Listing of ionisation energy and electron affinity for films that contain silicon

The table lists ionisation energy and electron affinity for 11 films that contain silicon, calculated with PBE in SIESTA 5.4.2.

```
crystal,crystal structure,film,ionisation energy (eV),electron affinity (eV)
BaSiN2(001),Cmce,3.8 Å,2.34,0.7
SiC(10-10),wurtzite,"5.4 Å, H-capped",5.06,1.6
SiO2(110),C222_1,4.4 Å,8.38,2.8
SiGe(010),Amm2,"5.9 Å, H-capped",4.66,3.2
HfSiO4(110),I4_1/amd,9.4 Å,7.78,3.4
Li2ZnSi3(11-20),P3m1,4.1 Å,3.54,3.4
Si3GeSn2(100),Imm2,"8.3 Å, H-capped",4.44,3.6
ZrSiN2O(010),Cc,5.7 Å,6.08,3.7
SiSn3(11-20),R3m,"9.0 Å, H-capped",4.56,3.8
CoMoSi(110),–,"8 Å, Co at the surface",4.48,4.5
SiSnC2(11-20),R3m,8.4 Å,4.59,4.5
```

In this set, electron affinities do not follow ionisation energies in any clear way. Splitting the table gives a mean electron affinity of 4.0 eV for the 3 crystals that contain tin and 2.9 eV for the rest.